**The outward shift of the neighbours, maximum shift of a host atom, gap between filled and empty levels and defect formation energy of fluorine vacancies**

We calculated the outward shift of the neighbours, maximum shift of a host atom, gap between filled and empty levels and defect formation energy of 9 fluorine vacancies with PBEsol, using VASP, and collect the results here.

```
crystal    crystal structure                                                                                            defect  mean outward shift of neighbours (Å)  max. shift of a host atom (Å)  gap between filled and empty levels (eV)  defect formation energy (eV)
MgF2                P4_2/mnm                              F vacancy, −2.4% biaxial strain in the (001) plane, cell of 23 atoms                                 -0.01                          0.033                                      0.60                          1.49
CrF3                    R-3c                                                                       F vacancy, cell of 31 atoms                                  0.00                          0.071                                      0.13                          1.21
AgAuF4                I4/mcm                                                                       F vacancy, cell of 23 atoms                                 -0.06                          0.185                                      0.07                          2.93
Mg3FeF8                 Cmmm                                                         F vacancy (site 1 of 3), cell of 23 atoms                                 -0.03                          0.190                                      0.06                          5.87
CaPbF4                  R-3m  F vacancy (next to 1 Ca, 6 F and 3 Pb), −1% biaxial strain in the (0001) plane, cell of 23 atoms                                 -0.02                          0.234                                      0.00                          5.07
CaCdF4                  R-3m                                               F vacancy (next to 3 Ca and 1 Cd), cell of 23 atoms                                  0.09                          0.263                                      0.00                          5.23
Mg3CdF8                 Cmmm                                                        F vacancy (next to 3 Mg), cell of 23 atoms                                  0.26                          0.293                                      0.00                          6.32
Li2MnF6             P4_2/mnm                                                         F vacancy (site 1 of 2), cell of 35 atoms                                  0.23                          0.387                                      0.71                          3.07
Cs2NaBiF6             P4/mmm                                                         F vacancy (6-fold site), cell of 29 atoms                                  0.18                          0.461                                      0.00                          4.84
```

On the whole, a larger gap between filled and empty levels goes with a lower defect formation energy, but not in every case. One exception is the F vacancy in Mg3FeF8, with a gap between filled and empty levels of 0.06 eV and a defect formation energy of 5.87 eV, compared with the F vacancy in Cs2NaBiF6, with a gap between filled and empty levels of 0.00 eV and a defect formation energy of 4.84 eV. Its gap between filled and empty levels is larger, but its defect formation energy is higher.

The defect energies are for neutral defects, with atoms exchanged with the pure elements.